The following table reports calculated maximum zone-centre phonon frequency without LO shift and elastic constant C12 for 8 crystals that contain cobalt, obtained with SevenNet-0 in SevenNet 0.13.0.

| crystal | structure | max. phonon at Γ, no LO shift (cm⁻¹) | C12 (GPa) |
|---|---|---|---|
| HfVCoSi2 | I-4m2 | 478.42 | 184.66 |
| AlCoAu | P3m1 | 401.17 | 158.41 |
| Co2Mo | cubic Laves | 396.52 | 233.42 |
| MnFeCo3Ni3 | P-4m2 | 275.74 | 113.33 |
| CoNiPd | P3m1 | 270.59 | 162.61 |
| Fe2CoPd | P4/mmm | 249.05 | 88.32 |
| CoCu7 | P-6m2 | 246.11 | 112.96 |
| CoNi2Sn6 | I4/mmm | 148.37 | 76.62 |

The maximum zone-centre phonon frequency without LO shift and the elastic constant C12 are positively correlated: where the maximum zone-centre phonon frequency without LO shift is higher, the elastic constant C12 is usually higher too. This trend is not without exceptions. HfVCoSi2 has a higher maximum zone-centre phonon frequency without LO shift than Co2Mo (478.42 cm⁻¹ against 396.52 cm⁻¹), yet its elastic constant C12 is lower (184.66 GPa against 233.42 GPa). Values of the elastic constant C12 span the interval between 76.62 GPa, found for CoNi2Sn6, and 233.42 GPa, found for Co2Mo.